Table of mean nearest-neighbour distance, density and formation energy for crystals that contain bromine

Here we look at 10 crystals that contain bromine. The table shows their mean nearest-neighbour distance, density and formation energy. We calculated these values with SevenNet-0+D3(BJ), using SevenNet. The mean atomic mass is not a calculated result. It follows directly from the chemical formula.

| crystal | mean nearest-neighbour distance (Å) | mean atomic mass (u) | density (g/cm³) | formation energy (eV/atom) |
|---|---|---|---|---|
| LiBr (rock salt) | 2.68 | 43.4 | 3.737 | -1.7694 |
| LiBr (zinc blende) | 2.51 | 43.4 | 2.965 | -1.7435 |
| Cd2H2BrClO2 (P3m1) | 1.75 | 46.8 | 4.919 | -1.1769 |
| CuAgBr2 (P-4m2) | 2.50 | 82.8 | 5.372 | -0.3809 |
| ZnCdBr4 (C2/m) | 2.67 | 82.9 | 5.043 | -1.0669 |
| Cs3Rb3Br2O2 (Fmmm) | 3.03 | 84.7 | 3.937 | -1.4431 |
| Bi2BrClO2 (P2_1/m) | 2.59 | 94.2 | 7.951 | -1.4044 |
| Cs2InAgBr6 (Fm-3m) | 2.96 | 96.8 | 4.742 | -1.4027 |
| CsSnI2Br (Imma) | 3.24 | 117.1 | 4.398 | -1.3221 |
| HgBr (I4/mmm) | 2.58 | 140.2 | 7.623 | -0.5841 |

A pattern appears when we sort by formation energy. As the formation energy becomes higher, the density mostly becomes higher. Some crystals may break the pattern. Take Cd2H2BrClO2 and Bi2BrClO2 as a counterexample. Their formation energy values are -1.1769 eV/atom and -1.4044 eV/atom. Their density values are 4.919 g/cm³ and 7.951 g/cm³. So Cd2H2BrClO2 has the higher formation energy, but its density is lower.